### Computed shear modulus and transverse speed of sound for a set of crystals of space group Imm2

The table below lists the shear modulus and transverse speed of sound of 10 crystals of space group Imm2, as calculated with PBEsol in VASP 6.6.1. Unlike the other columns, the mean atomic mass comes from the formula of each crystal rather than from the calculations.

\begin{tabular}{lrrr}
\hline
crystal & shear modulus (GPa) & mean atomic mass (u) & transverse speed of sound (km/s) \\
\hline
Ta2AlRhO8 & 104.73 & 51.65 & 3.61 \\
AlGaInN3 & 85.19 & 42.26 & 3.86 \\
AlGa2AsP2 & 47.47 & 50.55 & 3.45 \\
Ga5As4P & 45.16 & 67.93 & 2.98 \\
Si3GeSn2 & 41.97 & 65.72 & 3.09 \\
AgSi2P3 & 41.11 & 42.83 & 3.32 \\
GaIn2AsP2 & 35.57 & 72.71 & 2.68 \\
Al5Sb4P & 31.20 & 65.29 & 2.80 \\
In3AsPN & 30.45 & 77.39 & 2.31 \\
MgCdHgTe3 & 13.15 & 120.02 & 1.50 \\
\hline
\end{tabular}

In general, a higher transverse speed of sound goes along with a higher shear modulus in these crystals, with some exceptions. The tendency does not hold for AgSi2P3 and Ga5As4P. Here the crystal with the higher transverse speed of sound is AgSi2P3 (3.32 km/s against 2.98 km/s), but the shear modulus of AgSi2P3 (41.11 GPa) is lower than that of Ga5As4P (45.16 GPa). The 4 crystals that contain aluminium have a mean shear modulus of 67.15 GPa, while the remaining crystals average 34.57 GPa. Looking at the shear modulus column, Ta2AlRhO8 stands at the top with 104.73 GPa, whereas MgCdHgTe3, at 13.15 GPa, has the lowest shear modulus of the table.

It should be kept in mind that these results do not show whether the crystals can all be made, as some are purely theoretical.